Computed band gap and mean nearest-neighbour distance for crystals of space group Pnma

Listed below are the band gap and mean nearest-neighbour distance of 14 crystals of space group Pnma, as calculated with rev-vdW-DF2 using VASP 6.6.1.

\begin{tabular}{lrr}
\hline
crystal & band gap (eV) & mean nearest-neighbour distance (Å) \\
\hline
CaF2 & 7.76 & 2.3129 \\
GeF2 & 4.14 & 1.9038 \\
MgGeO3 & 2.95 & 1.9349 \\
SnI2 & 1.78 & 3.0468 \\
GePbO2 & 1.76 & 2.0023 \\
CdGeO2 & 1.67 & 1.9602 \\
BiSeCl & 1.58 & 2.8474 \\
Lu2S3 & 0.59 & 2.7081 \\
MoSe3 & 0.16 & 2.3588 \\
FeP & 0.00 & 2.2211 \\
PtSi & 0.00 & 2.4343 \\
FeSe & 0.00 & 2.3337 \\
MnOF & 0.00 & 1.9002 \\
FeAs & 0.00 & 2.3241 \\
\hline
\end{tabular}

The mean nearest-neighbour distance of GeF2 is 1.9038 Å, close to the 1.9002 Å of MnOF, whereas the band gap is 4.14 eV for GeF2 and 0.00 eV for MnOF. Within this set, the mean nearest-neighbour distances and band gaps show no evident correlation. When the crystals are divided according to whether they contain fluorine, the mean band gap is 3.97 eV for the 3 that do and 0.95 eV for those that do not.